We run PBEsol calculations in SIESTA on 9 crystals that contain phosphorus and collect their volume per atom and formation energy in the table below.

```
crystal             volume per atom (Å³)  formation energy (eV/atom)
Y2PCl3 (P4/mmm)                    25.93                       -1.96
Ga2InAs2P (P3m1)                   24.11                       -0.27
In5As3P2 (R3m)                     27.41                       -0.19
AlTlAsP (P3m1)                     25.34                       -0.11
Al2In3P4N (R3m)                    21.54                       -0.31
LiCu4As2P (P4/mmm)                 18.95                        0.10
Al3Ga3Sb5P (P3m1)                  27.79                       -0.13
AlGa2InAsP3 (Ima2)                 22.49                       -0.35
ZnCdPF (P-6m2)                     18.40                       -0.87
```

LiCu4As2P has the highest formation energy in the table, 0.10 eV/atom, and Y2PCl3 has the lowest, -1.96 eV/atom. In this table, formation energy and volume per atom don't track each other in any clear way.